For 21 crystals of three elements, the minimum direct gaps were computed with VASP 6.6.1 using HSE06+D3(BJ). The values are collected in the table below. The structures used here are those obtained from a preceding relaxation with r2SCAN. Strictly speaking, the mean atomic mass is not an outcome of the calculations but a consequence of the composition given by the formula.

```
crystal                     minimum direct gap (eV)  mean atomic mass (u)
NaHF2 (R-3m)                                  9.302                 15.50
Na3PO4 (Pnma)                                 5.684                 20.49
CaSO4 (Cmcm)                                  8.628                 22.69
MgZnO2 (R-3m)                                 4.818                 30.42
LiGe2N3 (Cmc2_1)                              4.418                 32.37
SrSiO3 (cubic perovskite)                     5.332                 32.74
SrGeO3 (cubic perovskite)                     2.631                 41.65
InBP2 (P-4m2)                                 1.161                 46.89
SrSnO3 (cubic perovskite)                     3.849                 50.87
InCu7O4 (C2/m)                                1.342                 51.97
Ag3PO4 (Pnma)                                 1.793                 52.32
CsBaH3 (cubic perovskite)                     3.147                 54.65
AlBiO3 (cubic perovskite)                     2.943                 56.79
Ga3In2P5 (R3m)                                1.683                 59.37
NaBiS2 (I4_1/amd)                             1.326                 74.02
In4As3P (P-43m)                               0.661                 89.38
GaIn5As6 (P3m1)                               0.339                 91.11
BaAgAs (P6_3/mmc)                             0.647                106.71
CsPbBr3 (cubic perovskite)                    2.400                115.96
CsGeI3 (P4/mbm)                               0.972                117.25
CsPbI3 (cubic perovskite)                     2.010                144.16
```

Where the minimum direct gap is larger, the mean atomic mass is usually lower. A comparison of CsPbBr3 with InBP2 runs the other way. With 2.400 eV against 1.161 eV, the minimum direct gap of CsPbBr3 is larger, while its mean atomic mass, 115.96 u against 46.89 u, is higher.

Down the group, the minimum direct gap changes direction along the way: SrSiO3 5.332 eV, SrGeO3 2.631 eV, SrSnO3 3.849 eV. Splitting the table, one finds a mean minimum direct gap of 0.549 eV among the 3 crystals that contain arsenic and of 3.524 eV among the others.